Crystals of four elements: volume per atom, maximum atomic spin moment and density

Below are calculated volume per atom, maximum atomic spin moment and density for 8 crystals of four elements. Method: PBEsol, program: VASP. The mean atomic mass is simply taken from each formula and isn't part of the calculated results.

```
crystal	structure	volume per atom (Å³)	max. spin moment of an atom (μB)	density (g/cm³)	mean atomic mass (u)
Mn2Cu2PbAs	P4mm	15.944	3.69	9.01	87
Ba3Fe2TeO5	P4/mmm	17.511	3.35	6.30	66
MnAlInNi	P4/mmm	13.856	2.41	7.65	64
Mn2Fe2CoNi	P4mm	10.978	3.04	8.55	57
MnSnPN	P3m1	16.050	2.00	5.65	55
LaScFe2O6	R32	10.581	2.55	6.14	39
SrSc2FeO6	R-3	12.325	1.71	4.44	33
Li3NbCu4O8	C2/m	9.555	0.53	5.39	31
```

Of all the crystals here, Li3NbCu4O8 has the smallest volume per atom, 9.555 Å³, and Ba3Fe2TeO5 the largest, 17.511 Å³. On the whole, volume per atom goes up with mean atomic mass: where the mean atomic mass is higher, the volume per atom tends to be larger too. MnAlInNi and MnSnPN go against this. MnAlInNi has the higher mean atomic mass of the two (64 u against 55 u), yet its volume per atom is smaller: 13.856 Å³ against 16.050 Å³.

Not all of these crystals are necessarily makeable, and these calculations can't settle that. Some exist only on paper.